The band gap, ionisation energy and electron affinity of 18 films that contain phosphorus were computed with GPAW, using PBE+D3, and are shown in the following table. Before these calculations, all structures were relaxed with PBEsol.

```
crystal           crystal structure                    film  band gap (eV)  ionisation energy (eV)  electron affinity (eV)
Ga3As2P(100)                   Imm2                   7.9 Å            1.1                   4.999                   3.902
Al3Ga2As3P2(010)                 Cm                   5.9 Å            0.3                   5.359                   5.030
AlGa2SbP2(11-20)               P3m1                   8.0 Å            0.9                   4.904                   3.971
ZnSnP2(110)                   I-42d                   7.9 Å            0.7                   5.152                   4.471
ZnSnSbP(110)                      –   9 Å, P at the surface            0.3                   4.872                   4.547
GaInBP3(11-20)                 P3m1                   7.5 Å            0.9                   5.122                   4.213
Ga2AsP(110)                   I-42d                  17.7 Å            1.0                   5.095                   4.138
AlP(11-20)                 wurtzite                  11.6 Å            1.9                   5.663                   3.796
Ga5AsP4(010)                     Cm                   7.8 Å            1.2                   5.292                   4.117
AlGa2As2P(100)                I-4m2                   5.9 Å            0.2                   5.204                   4.957
BeSiP2(11-20)                   R3m                   7.2 Å            0.5                   5.361                   4.815
GaInP2(11-20)                   R3m                   8.0 Å            1.3                   5.326                   3.981
GaIn2P3(11-20)                 P3m1                   8.1 Å            1.4                   5.223                   3.847
Al2GaP3(010)                      –  12 Å, P at the surface            1.3                   5.571                   4.310
AlGaPN(010)                      Cm                   3.5 Å            2.7                   5.790                   3.105
In2SbP(11-20)                   R3m                   8.8 Å            0.9                   4.840                   3.892
AlGaInP3(11-20)                P3m1                   5.9 Å            0.6                   5.472                   4.909
AlGa2P3(100)                  I-4m2                   7.7 Å            1.3                   5.521                   4.244
```

The band gap ranges from 0.2 eV for AlGa2As2P(100) to 2.7 eV for AlGaPN(010). Crystals with a larger electron affinity mostly have a smaller band gap. The tendency does not hold for Al2GaP3(010) and AlGa2SbP2(11-20). With 4.310 eV against 3.971 eV, Al2GaP3(010) has the larger electron affinity, but with 1.3 eV against 0.9 eV, its band gap is larger.